## Table of effective electron mass, band gap and effective hole mass for crystals of space group P2_1

The table lists the effective electron mass, band gap and effective hole mass of 7 crystals of space group P2_1, calculated with PBE in GPAW. The structures were not relaxed with the method used here but with PBEsol.

```
crystal,electron mass (mₑ),band gap (eV),hole mass (mₑ)
YNbO4,1.50,2.63,1.798
SiCO4,0.60,6.40,2.570
SiAsPO7,0.58,3.24,2.427
WTeO6,0.56,0.49,1.397
Mg2SiGeN4,0.31,3.51,1.614
Na5InSe2S2,0.25,1.80,0.590
Cd2SiGeN4,0.22,1.41,1.129
```

- Of all entries, SiCO4 has the largest band gap (6.40 eV) and WTeO6 the smallest band gap (0.49 eV).
- The band gap and the effective hole mass tend to rise together across the table.
- Na5InSe2S2 and WTeO6 are one exception to this tendency: Na5InSe2S2 has the larger band gap (1.80 eV against 0.49 eV), yet its effective hole mass is smaller (0.590 mₑ against 1.397 mₑ).